This table contains 20 crystals that contain zirconium with their bulk modulus, Poisson's ratio and Young's modulus, calculated with rVV10 in the unnamed plane-wave code.

```json
[
  {"crystal": "ZrCu2Cl6", "structure": "R-3", "bulk modulus (GPa)": 21, "Poisson's ratio": 0.3247, "Young's modulus (GPa)": 22},
  {"crystal": "Zr3TiTe8", "structure": "R-3m", "bulk modulus (GPa)": 28, "Poisson's ratio": 0.3219, "Young's modulus (GPa)": 30},
  {"crystal": "Zr2Te3Se", "structure": "P-3m1", "bulk modulus (GPa)": 29, "Poisson's ratio": 0.2358, "Young's modulus (GPa)": 47},
  {"crystal": "Zr2TiTe6", "structure": "C2/m", "bulk modulus (GPa)": 31, "Poisson's ratio": 0.2482, "Young's modulus (GPa)": 47},
  {"crystal": "ZrTe2", "structure": "P6_3/mmc", "bulk modulus (GPa)": 31, "Poisson's ratio": 0.3342, "Young's modulus (GPa)": 31},
  {"crystal": "Zr4Te7Se", "structure": "P3m1", "bulk modulus (GPa)": 33, "Poisson's ratio": 0.3239, "Young's modulus (GPa)": 35},
  {"crystal": "ZrSn3Se8", "structure": "P-3m1", "bulk modulus (GPa)": 34, "Poisson's ratio": 0.2785, "Young's modulus (GPa)": 46},
  {"crystal": "ZrTiSe6", "structure": "Pm", "bulk modulus (GPa)": 36, "Poisson's ratio": 0.2856, "Young's modulus (GPa)": 46},
  {"crystal": "ZrHf2Se4S2", "structure": "Cm", "bulk modulus (GPa)": 36, "Poisson's ratio": 0.2364, "Young's modulus (GPa)": 57},
  {"crystal": "ZrSeS", "structure": "P6_3mc", "bulk modulus (GPa)": 36, "Poisson's ratio": 0.2735, "Young's modulus (GPa)": 50},
  {"crystal": "ZrSnS4", "structure": "P2/m", "bulk modulus (GPa)": 37, "Poisson's ratio": 0.2766, "Young's modulus (GPa)": 49},
  {"crystal": "ZrTiSe2S2", "structure": "P3m1", "bulk modulus (GPa)": 37, "Poisson's ratio": 0.2478, "Young's modulus (GPa)": 56},
  {"crystal": "ZrTiSe5S", "structure": "Pm", "bulk modulus (GPa)": 37, "Poisson's ratio": 0.2683, "Young's modulus (GPa)": 51},
  {"crystal": "ZrPdS4", "structure": "P2/m", "bulk modulus (GPa)": 40, "Poisson's ratio": 0.2849, "Young's modulus (GPa)": 52},
  {"crystal": "ZrTiSe3S3", "structure": "Pm", "bulk modulus (GPa)": 41, "Poisson's ratio": 0.2621, "Young's modulus (GPa)": 59},
  {"crystal": "ZrHfTi2S8", "structure": "P-1", "bulk modulus (GPa)": 41, "Poisson's ratio": 0.2375, "Young's modulus (GPa)": 65},
  {"crystal": "ZrNb3S8", "structure": "P-3m1", "bulk modulus (GPa)": 46, "Poisson's ratio": 0.2301, "Young's modulus (GPa)": 75},
  {"crystal": "ZrSe2", "structure": "P2_1/c", "bulk modulus (GPa)": 51, "Poisson's ratio": 0.2678, "Young's modulus (GPa)": 70},
  {"crystal": "ZrSe2", "structure": "Pca2_1", "bulk modulus (GPa)": 73, "Poisson's ratio": 0.3149, "Young's modulus (GPa)": 81},
  {"crystal": "ZrN", "structure": "rock salt", "bulk modulus (GPa)": 242, "Poisson's ratio": 0.2508, "Young's modulus (GPa)": 361}
]
```

Crystals with a higher bulk modulus tend to have a higher Young's modulus. Zr4Te7Se departs from the tendency relative to Zr2Te3Se: bulk modulus 33 GPa against 29 GPa, Young's modulus 35 GPa against 47 GPa. Its Young's modulus is thus lower although its bulk modulus is higher. Bulk modulus: maximum 242 GPa for ZrN, minimum 21 GPa for ZrCu2Cl6.